Calculated band gap, lattice parameter b, lattice parameter a and density for crystals of space group Pmc2_1 that contain phosphorus

Listed are 6 crystals of space group Pmc2_1 that contain phosphorus with their band gap, lattice parameter b, lattice parameter a and density, all calculated with LDA as implemented in VASP 6.6.1.

| crystal | band gap (eV) | b (Å) | a (Å) | density (g/cm³) |
|---|---|---|---|---|
| LiGe3P3 | 0.633 | 7.656 | 3.579 | 3.92 |
| CsGe3P3 | 0.637 | 9.594 | 3.636 | 4.05 |
| NaGe3P3 | 0.911 | 8.177 | 3.592 | 3.70 |
| KGe3P3 | 0.929 | 8.930 | 3.611 | 3.46 |
| GaAlP2 | 1.279 | 6.617 | 3.824 | 3.31 |
| AlInP2 | 1.371 | 6.878 | 3.970 | 3.79 |

In general, the band gap is larger where the lattice parameter a is larger. The tendency does not hold for CsGe3P3 and NaGe3P3. With a larger lattice parameter a (3.636 Å against 3.592 Å), CsGe3P3 still has a smaller band gap (0.637 eV against 0.911 eV). The series LiGe3P3 0.633 eV, NaGe3P3 0.911 eV, KGe3P3 0.929 eV replaces one element by the next in its group, and the band gap increases each time.